## Selected crystals of space group I4/mmm: calculated bulk modulus and mean nearest-neighbour distance

This table contains calculated bulk modulus and mean nearest-neighbour distance for 10 crystals of space group I4/mmm. Method: PBEsol. Code: VASP 6.6.1. Mean atomic masses are derived from the formulas, not from the calculations.

```
crystal,bulk modulus (GPa),mean nearest-neighbour distance (Å),mean atomic mass (u)
SrCd2Ge2,54.91,2.8027,92
TiAl4Cu,81.99,2.6211,37
ZnCd2N2,110.58,2.0640,64
CaRu2Ge2,116.75,2.5870,77
LaRh2Si2,143.64,2.5546,80
Au3Pd5,194.98,2.7853,140
V3Pd2,200.74,2.5484,73
Nb2Mo,212.80,2.7570,94
Al2InN3,221.74,2.0207,35
CoNiPt2,253.45,2.6129,127
```

A higher mean atomic mass mostly goes with a larger mean nearest-neighbour distance in these crystals. Counter to this, LaRh2Si2 combines a higher mean atomic mass than TiAl4Cu (80 u against 37 u) with a smaller mean nearest-neighbour distance (2.5546 Å against 2.6211 Å). A further exception is CoNiPt2. Its mean atomic mass of 127 u is higher than the 92 u of SrCd2Ge2, yet its mean nearest-neighbour distance of 2.6129 Å is smaller than the 2.8027 Å of SrCd2Ge2. The mean nearest-neighbour distance is largest for SrCd2Ge2 and smallest for Al2InN3, at 2.8027 Å and 2.0207 Å respectively.